Calculated formation energy, minimum optical phonon frequency and electronic permittivity of crystals of space group Amm2 that contain oxygen

Here we compare 7 crystals of space group Amm2 that contain oxygen. For each one the table gives the formation energy, minimum optical phonon frequency and electronic permittivity. The values come from PBE calculations in VASP.

```
crystal	formation energy (eV/atom)	min. optical phonon at Γ (cm⁻¹)	electronic relative permittivity
TiGe2SnO6	-1.715	-194.94	5.78
TiGeO3	-2.201	-167.15	6.45
LiTaO3	-2.639	-151.62	4.58
BaZr2SnO6	-2.867	-84.59	5.38
SnPbO3	-1.376	-54.81	5.85
Sr2ZrHfO6	-3.326	15.13	4.44
SrCaTi2O6	-3.142	77.03	5.44
```

Sr2ZrHfO6 shows the lowest formation energy, -3.326 eV/atom. SnPbO3 shows the highest, -1.376 eV/atom. As a rule, a higher formation energy comes with a higher electronic permittivity. The rule is a tendency, not a law.

An exception is LiTaO3 against SrCaTi2O6. Its formation energy is higher (-2.639 eV/atom against -3.142 eV/atom), yet its electronic permittivity is lower (4.58 against 5.44). Group the crystals. Those that contain tin (3 of them) average -1.986 eV/atom in formation energy. The remaining ones average -2.827 eV/atom.

A negative entry here does not describe a real negative frequency. It represents an imaginary frequency. When one appears, the structure is not stable in this form.